Calculated values of defect formation energy, maximum shift of a host atom and density of states near the Fermi level for 8 point defects in crystals that contain titanium follow. All runs used r2SCAN+D3(BJ)-ATM in the unnamed code.

| crystal | crystal structure | defect | defect formation energy (eV) | max. shift of a host atom (Å) | DOS within 0.4 eV of the Fermi level (states/eV per atom) |
|---|---|---|---|---|---|
| Zr3TiTe7Se | P3m1 | Se-on-Te antisite (site 7 of 7), cell of 36 atoms | -0.44 | 0.119 | 0.38 |
| HfTiIr2Si4 | Pm | Hf vacancy, cell of 31 atoms | 1.28 | 0.315 | 0.47 |
| Ti3WC4 | R-3m | W-on-Ti antisite (site 2 of 2), cell of 32 atoms | 1.58 | 0.025 | 0.30 |
| Ti5Ge3N | P6_3/mcm | Ti vacancy (8-fold site), cell of 35 atoms | 2.43 | 0.106 | 0.58 |
| Ti3Mo3P4C2 | P-3m1 | Ti interstitial, cell of 49 atoms | 3.28 | 1.798 | 0.39 |
| Zr3Ti3SiGe2 | P-62m | Ti vacancy, cell of 26 atoms | 3.30 | 0.170 | 0.77 |
| Zr2HfTiSi4 | Pm | Hf vacancy, cell of 31 atoms | 3.90 | 0.125 | 0.40 |
| TiMoSi2C4 | P3m1 | C-on-Si antisite (site 2 of 2), cell of 32 atoms | 4.49 | 0.275 | 0.34 |

Maximum shift of a host atom and density of states near the Fermi level show no clear relation in this table. The 3 crystals that contain carbon have a mean density of states near the Fermi level of 0.34 states/eV per atom, the others one of 0.52 states/eV per atom. The defects are neutral, and their energies are for atoms exchanged with the pure elements.